**Table of Fermi velocity and mean nearest-neighbour distance for crystals that contain tantalum**

This table collects calculated Fermi velocity and mean nearest-neighbour distance for 11 crystals that contain tantalum. All values come from revPBE calculations carried out in SIESTA 5.4.2.

| crystal | structure | mean Fermi velocity (×10⁵ m/s) | mean nearest-neighbour distance (Å) |
|---|---|---|---|
| TaMo | Cmmm | 6.460 | 2.7715 |
| TaC | NiAs type | 4.772 | 2.2870 |
| TiTaSiGe | Cm | 4.399 | 2.6046 |
| TaWMo2 | P2/m | 7.254 | 2.7684 |
| TaNb | Cmmm | 5.203 | 2.8831 |
| TiTaRu2 | Heusler | 3.337 | 2.7246 |
| TiTaN2 | P4/mmm | 8.441 | 2.1778 |
| Ta2Nb | CdI2 type | 4.732 | 2.9871 |
| TaC | P6_3/mmc | 6.251 | 2.1475 |
| TaNbP2 | P3m1 | 1.990 | 2.4253 |
| TaP | WC type | 4.076 | 2.5488 |

In this table the highest Fermi velocity belongs to TiTaN2 (8.441 ×10⁵ m/s) and the lowest to TaNbP2 (1.990 ×10⁵ m/s). The mean nearest-neighbour distance and the Fermi velocity show no clear relation in this table. Splitting the table gives a mean Fermi velocity of 3.975 ×10⁵ m/s for the 3 crystals that contain niobium and of 5.624 ×10⁵ m/s for all others.